Calculated mean nearest-neighbour distance, electron affinity, minimum direct gap and ionisation energy for films with (100) faces that contain selenium

The table lists the mean nearest-neighbour distance, electron affinity, minimum direct gap and ionisation energy of 15 films with (100) faces that contain selenium, calculated with PBEsol in the unnamed plane-wave code.

```
crystal             crystal structure                     film  mean nearest-neighbour distance (Å)  electron affinity (eV)  minimum direct gap (eV)  ionisation energy (eV)
Zr5Ti5Se2O18(100)                   –  10 Å, Se at the surface                                 1.96                   4.803                    2.118                    6.92
ZnHgSe2(100)                        –  11 Å, Se at the surface                                 2.45                   4.634                    0.850                    5.48
InAgSe2(100)                   P4/nmm                    7.9 Å                                 2.56                   4.532                    0.340                    4.69
Ag2SnSeS2(100)                 Cmc2_1                   12.2 Å                                 2.43                   4.515                    0.854                    5.37
Bi2Se3(100)                      Pnma                   11.7 Å                                 2.77                   4.350                    1.011                    5.29
Cu2GeSe2S(100)                 Cmc2_1                   11.5 Å                                 2.27                   4.304                    0.456                    4.76
Zn5Se2S3(100)                      C2                    8.6 Å                                 2.26                   4.212                    1.510                    5.71
Sn2Pb3Te4Se(100)                 I4mm                    8.9 Å                                 2.96                   4.114                    0.476                    4.54
Cd4HgTe4Se(100)                  Imm2                    9.1 Å                                 2.70                   4.072                    1.217                    5.29
Ag2SiSe3(100)                  Cmc2_1                    6.0 Å                                 2.36                   3.936                    1.634                    5.40
Mg5Zn10Te9Se6(100)                  –  11 Å, Se at the surface                                 2.53                   3.891                    1.558                    5.45
Zn4CdTeSe4(100)                  Imm2                    8.2 Å                                 2.44                   3.872                    1.547                    5.42
Zn5TeSe4(100)                   I-4m2                    6.1 Å                                 2.42                   3.754                    1.603                    5.31
Zn4CdTe4Se(100)                  Imm2                    6.4 Å                                 2.54                   3.731                    1.716                    5.32
MgSn2Pb2Se5(100)                 Imm2                    8.3 Å                                 2.72                   3.626                    0.840                    4.45
```

Crystals with a larger mean nearest-neighbour distance mostly have a lower ionisation energy. Mg5Zn10Te9Se6(100) and Cu2GeSe2S(100) break the pattern. The mean nearest-neighbour distance is 2.53 Å for Mg5Zn10Te9Se6(100) and 2.27 Å for Cu2GeSe2S(100), yet the ionisation energy of Mg5Zn10Te9Se6(100), 5.45 eV, is higher than the 4.76 eV of Cu2GeSe2S(100). Zr5Ti5Se2O18(100) has the highest ionisation energy in the table, 6.92 eV, and MgSn2Pb2Se5(100) has the lowest, 4.45 eV. On average, the ionisation energy is 4.79 eV for the 3 crystals that contain tin and 5.42 eV for the rest.